### Computed mean nearest-neighbour distance and work function across films with (111) faces

The table covers 6 films with (111) faces. Each row gives mean nearest-neighbour distance and work function as calculated with PBE, using SIESTA 5.4.2.

| crystal | crystal structure | film | mean nearest-neighbour distance (Å) | work function (eV) |
|---|---|---|---|---|
| AlInCu6(111) | – | 8 Å, In at the surface | 2.580 | 4.206 |
| Ru(111) | fcc | 10.9 Å | 2.631 | 4.716 |
| Nb3Sn(111) | Cu3Au type | 4.8 Å | 2.778 | 4.242 |
| Al(111) | fcc | 11.7 Å | 2.848 | 3.858 |
| Y2In3Pb3(111) | – | 11 Å, Pb at the surface | 3.234 | 3.440 |
| In(111) | – | 9 Å, In at the surface | 3.249 | 3.595 |

Crystals with a larger mean nearest-neighbour distance mostly have a smaller work function, though not without exception. Compare Ru(111) with AlInCu6(111). The mean nearest-neighbour distance is 2.631 Å for Ru(111) and 2.580 Å for AlInCu6(111). The work function is 4.716 eV and 4.206 eV. So Ru(111) has the larger mean nearest-neighbour distance and yet the larger work function. The mean nearest-neighbour distance is largest for In(111), at 3.249 Å, and smallest for AlInCu6(111), at 2.580 Å.